This table lists the volume per atom, elastic constant C33 and Fermi velocity of 6 crystals that contain nitrogen, calculated with PBE in SIESTA.

```
crystal  structure  volume per atom (Å³)  C33 (GPa)  mean Fermi velocity (×10⁵ m/s)
GeSnN2        R-3m                13.087        239                             4.9
CdGeN2        P3m1                14.276        267                             1.8
HfCuN2        P3m1                12.045        317                             2.5
HfN      NiAs type                11.829        532                             5.7
WN         WC type                10.412        703                             7.0
TaVN2        P-6m2                 9.893        839                             2.9
```

Crystals with a larger volume per atom tend to have a lower elastic constant C33. CdGeN2 and GeSnN2 go against the trend. With 14.276 Å³ against 13.087 Å³, CdGeN2 has the larger volume per atom, yet its elastic constant C33 of 267 GPa is higher than the 239 GPa of GeSnN2. The highest elastic constant C33 in the table belongs to TaVN2, at 839 GPa, and the lowest elastic constant C33 belongs to GeSnN2, at 239 GPa.